Volume per atom and density of states near the Fermi level for a set of crystals of space group Pm-3m

The volume per atom and density of states near the Fermi level listed here for 19 crystals of space group Pm-3m are calculated values. We obtained them with PBEsol in Quantum ESPRESSO 7.5. Keep in mind that the mean atomic mass is fixed by the formula alone and is not a calculated result.

```
crystal	volume per atom (Å³)	mean atomic mass (u)	DOS within 0.2 eV of the Fermi level (states/eV per atom)
ZrRu3C	13.253	81.3	0.3
YB6	9.699	22.0	0.1
Zr3HfCN3	11.906	63.3	0.3
Fe3NiN	10.216	48.0	1.1
TiTa3C4	10.705	79.8	0.3
Al3InSb4	24.231	85.4	0.6
Ag3IO	18.819	93.3	0.3
NbV3N4	9.061	37.7	0.8
Ti3AlGe	19.773	48.6	0.9
Ti3InN4	10.173	39.3	0.5
NbO	12.267	54.5	0.4
Hf3WC4	11.607	95.9	0.3
V4N	11.718	43.6	1.2
La3InC	27.618	108.7	0.7
CdSn3S4	22.538	74.6	0.2
NbC	13.579	52.5	1.0
Zr3VC4	11.800	46.6	0.3
Zr3TiN4	11.268	47.2	0.4
Hf3InN4	11.814	88.3	0.3
```

Across the table, a higher mean atomic mass tends to go with a larger volume per atom. Hf3WC4 and Ti3AlGe go against this tendency. Hf3WC4 has the higher mean atomic mass of the two (95.9 u against 48.6 u), yet its volume per atom (11.607 Å³) is smaller than that of Ti3AlGe (19.773 Å³).

If you separate the 7 crystals that contain nitrogen from the others, their mean volume per atom is 10.879 Å³, against 16.324 Å³ for the remainder. Fe3NiN (48.0 u) and Ti3AlGe (48.6 u) are close in mean atomic mass, but their volumes per atom differ clearly, at 10.216 Å³ and 19.773 Å³. The volume per atom ranges from 9.061 Å³ for NbV3N4 to 27.618 Å³ for La3InC.